## Comparing maximum atomic spin moments across crystals of four elements

The maximum atomic spin moments shown below were not measured but calculated, with rSCAN in VASP 6.6.1, for 7 crystals of four elements. The geometry of each crystal was taken from a previous relaxation, which used r2SCAN as its method. The mean atomic mass is listed only for comparison, since it can be found from the formula without any calculation.

```
crystal           mean atomic mass (u)  max. spin moment of an atom (μB)
Li6VBr7Cl (I4mm)                  45.8                              2.66
Sc2AlRuO6 (R-3)                   31.4                              0.85
Li7Mn4RhO12 (C2)                  23.5                              3.65
BaLa2FeO6 (R-3)                   56.7                              1.91
Li7Mn4IrO12 (C2)                  27.2                              3.65
TiWSi2O8 (Imm2)                   34.7                              0.29
Li7Mn4CoO12 (C2)                  21.6                              3.65
```

As a rule of thumb for this table, a larger maximum atomic spin moment mostly comes with a lower mean atomic mass, even if not every pair of crystals follows it. An exception can be found in Li6VBr7Cl and Sc2AlRuO6. With 2.66 μB, Li6VBr7Cl has a larger maximum atomic spin moment than Sc2AlRuO6 with 0.85 μB, yet its mean atomic mass (45.8 u) is higher than the mean atomic mass of Sc2AlRuO6 (31.4 u). The mean maximum atomic spin moment is 3.40 μB for the 4 crystals that contain lithium and 1.02 μB for the crystals that remain.